# Films that contain tin, with minimum direct gap, surface energy, electron affinity and ionisation energy

The table lists minimum direct gap, surface energy, electron affinity and ionisation energy for 12 films that contain tin. All values were calculated with PBEsol in VASP.

| crystal | crystal structure | film | minimum direct gap (eV) | surface energy (J/m²) | electron affinity (eV) | ionisation energy (eV) |
|---|---|---|---|---|---|---|
| MgSnN2(11-20) | P3m1 | 5.1 Å | 0.33 | 1.487 | 4.85 | 5.18 |
| Cs2SnBrCl5(100) | I4mm | 11.1 Å | 2.40 | 0.095 | 4.59 | 6.99 |
| ZnSnSb2(11-20) | R3m | 4.4 Å | 0.80 | 0.441 | 4.33 | 4.80 |
| ZnSnF6(10-10) | R-3 | 6.0 Å | 2.45 | 0.512 | 6.21 | 8.65 |
| HfSnS4(110) | Imma | 10.3 Å | 1.14 | 0.423 | 5.09 | 6.23 |
| Ge4SnTe5(010) | Cm | 8.4 Å | 0.50 | 0.329 | 4.09 | 4.56 |
| SnPbSeS(11-20) | R3m | 6.3 Å | 0.67 | 0.465 | 3.99 | 4.29 |
| GeSn4Te5(100) | I4 | 19.7 Å | 0.46 | 0.331 | 3.88 | 4.33 |
| Cs2SnF6(11-20) | P-3m1 | 6.3 Å | 5.48 | 0.255 | 2.22 | 7.71 |
| ZnSnO3(001) | C2/m | 5.9 Å | 2.06 | 0.729 | 5.69 | 7.63 |
| SnO2(101) | rutile | 5.3 Å | 0.95 | 1.464 | 6.44 | 7.39 |
| MgSnO3(001) | C2/m | 12.0 Å | 2.15 | 0.904 | 5.03 | 7.12 |

The minimum direct gap ranges from 0.33 eV for MgSnN2(11-20) to 5.48 eV for Cs2SnF6(11-20). A tendency is seen: as the ionisation energy rises, the minimum direct gap mostly rises with it.

Compare MgSnN2(11-20) (ionisation energy 5.18 eV, minimum direct gap 0.33 eV) with SnPbSeS(11-20) (ionisation energy 4.29 eV, minimum direct gap 0.67 eV). MgSnN2(11-20) has the higher ionisation energy, yet the smaller minimum direct gap. With almost equal ionisation energy, 7.71 eV for Cs2SnF6(11-20) and 7.63 eV for ZnSnO3(001), the two still differ clearly in minimum direct gap (5.48 eV and 2.06 eV).